The table below lists formation energy, volume per atom, effective hole mass and minimum direct gap for 18 crystals that contain gallium. All values are calculated, using r2SCAN in the unnamed plane-wave code.

```
crystal        structure  formation energy (eV/atom)  volume per atom (Å³)  hole mass (mₑ)  minimum direct gap (eV)
ScAlGa2O6          P-6m2                       -2.62                10.551           0.800                      3.3
Ba3Ga2O6          I4/mmm                       -2.54                15.445           1.204                      2.0
AlGaIn2O6          P-6m2                       -2.26                11.189           1.890                      2.8
Y6AlGaN8            C2/m                       -1.55                13.178           0.476                      1.2
GaInGeO4             R3m                       -1.54                13.237           4.536                      2.1
Sc3GaInN5            R3m                       -1.30                11.223           0.610                      2.1
Al2GaBN4              Pm                       -1.11                 9.453           0.620                      3.9
Al7GaP8               Pm                       -0.71                20.532           0.439                      2.2
GaN          zinc blende                       -0.65                11.374           0.380                      2.2
NaGa2AgTe4           I-4                       -0.51                32.423           0.305                      1.2
Ga6AsN5             P31m                       -0.46                12.858           0.394                      1.4
Ga3In2As2P3          R3m                       -0.41                23.429           0.179                      0.6
Ga3SbAsP            Imm2                       -0.35                23.774           0.122                      0.7
Al2GaInSb4         P-4m2                       -0.24                30.653           0.128                      0.9
Al3GaInSb5           R3m                       -0.24                30.442           0.146                      0.5
AlGa4Sb5           I-4m2                       -0.24                28.968           0.089                      0.6
GaBP2                R3m                       -0.23                15.836           0.259                      1.5
Al2GaB2As5          Imm2                       -0.21                18.928           0.250                      0.7
```

Effective hole mass and formation energy tend to go opposite ways. Where the effective hole mass is larger, the formation energy is usually lower. GaBP2 and Ga3SbAsP go against this. GaBP2 has the larger effective hole mass of the two (0.259 mₑ against 0.122 mₑ), but its formation energy is higher: -0.23 eV/atom against -0.35 eV/atom. Of all these crystals, Al2GaB2As5 has the highest formation energy and ScAlGa2O6 the lowest. The values are -0.21 eV/atom and -2.62 eV/atom.